**Calculated volume per atom, formation energy and density of crystals of space group P-6m2 that contain selenium**

Using PBE+D3(BJ) in VASP 6.6.1, we obtained the volume per atom, formation energy and density of 9 crystals of space group P-6m2 that contain selenium. The table shows them. Unlike the other columns, the mean atomic mass needs no calculation. The formula gives it.

| crystal | volume per atom (Å³) | formation energy (eV/atom) | density (g/cm³) | mean atomic mass (u) |
|---|---|---|---|---|
| In2SeS | 27.914 | -0.53 | 5.1 | 85.17 |
| ScPTe2Se2 | 23.709 | -0.44 | 5.7 | 81.51 |
| Ga4Se3S | 23.625 | -0.59 | 4.8 | 68.48 |
| LuNbSe4 | 23.289 | -0.91 | 6.9 | 97.29 |
| ScVTe2Se2 | 23.068 | -0.69 | 6.1 | 84.84 |
| ScNbSe4 | 22.248 | -0.92 | 5.6 | 75.62 |
| TaPtW2Se8 | 20.437 | -0.43 | 9.3 | 114.62 |
| GaCuSeS | 20.183 | -0.29 | 5.0 | 61.08 |
| TiSeS | 19.595 | -1.12 | 4.5 | 52.97 |

The highest formation energy in the table belongs to GaCuSeS (-0.29 eV/atom). The lowest formation energy belongs to TiSeS (-1.12 eV/atom). Formation energy and mean atomic mass vary without a clear pattern across the table.